Each row of the table is one of 9 crystals of space group C2. The columns give the Young's modulus, minimum optical phonon frequency and bulk modulus. All entries were obtained with MACE-MPA-0 in MACE 0.3.16.

| crystal | Young's modulus (GPa) | min. optical phonon at Γ (cm⁻¹) | bulk modulus (GPa) |
|---|---|---|---|
| KInP2O7 | 33.5 | 34 | 26 |
| MgZn4CdSe6 | 55.4 | 53 | 51 |
| MgZn4CdTe6 | 45.0 | 43 | 42 |
| LuScTa2O8 | 168.1 | 101 | 162 |
| MgZn4CdS6 | 68.3 | 69 | 65 |
| AuPtSn6Bi2 | 32.4 | 31 | 50 |
| ZnAl2P2I2 | 31.3 | 44 | 20 |
| TaNb3Sb4 | 174.8 | 47 | 148 |
| Si2GeSnO8 | 50.4 | 58 | 18 |

Crystals with a higher minimum optical phonon frequency mostly have a higher Young's modulus as well. MgZn4CdS6 does not fit this pattern when set beside TaNb3Sb4. Its minimum optical phonon frequency is higher, 69 cm⁻¹ against 47 cm⁻¹. Its Young's modulus is lower, 68.3 GPa against 174.8 GPa. Whether all of these crystals can be made is not settled by calculations of this kind. Some are known only on paper.